### Crystals of space group P-6m2 that contain nitrogen, density of states near the Fermi level, formation energy and volume per atom

I ran PBE calculations in VASP on 6 crystals of space group P-6m2 that contain nitrogen to get their density of states near the Fermi level, formation energy and volume per atom. The table gives the results. The column with mean atomic mass is taken from the formula, not from any calculation.

```
crystal    DOS within 0.2 eV of the Fermi level (states/eV per atom)  formation energy (eV/atom)  volume per atom (Å³)  mean atomic mass (u)
Sc2CuSiN4                                                       0.50                     -0.6889                  11.8                    30
Sc2CuGeN4                                                       0.44                     -0.4776                  12.5                    35
Sc2CuSnN4                                                       0.44                     -0.4860                  13.6                    41
TiWN2                                                           0.22                     -1.0058                  10.0                    65
WMoBr2N2                                                        0.77                      0.3550                  15.2                    78
W3Mo2N5                                                         0.58                     -0.1884                  10.3                    81
```

Of all entries, WMoBr2N2 comes out with the highest density of states near the Fermi level (0.77 states/eV per atom), while TiWN2 has the lowest (0.22 states/eV per atom). Where the density of states near the Fermi level is higher, the formation energy tends to be higher too, with some exceptions. Sc2CuSiN4 does not fit this: its density of states near the Fermi level is higher than that of Sc2CuGeN4 (0.50 states/eV per atom against 0.44 states/eV per atom), yet its formation energy is lower (-0.6889 eV/atom against -0.4776 eV/atom).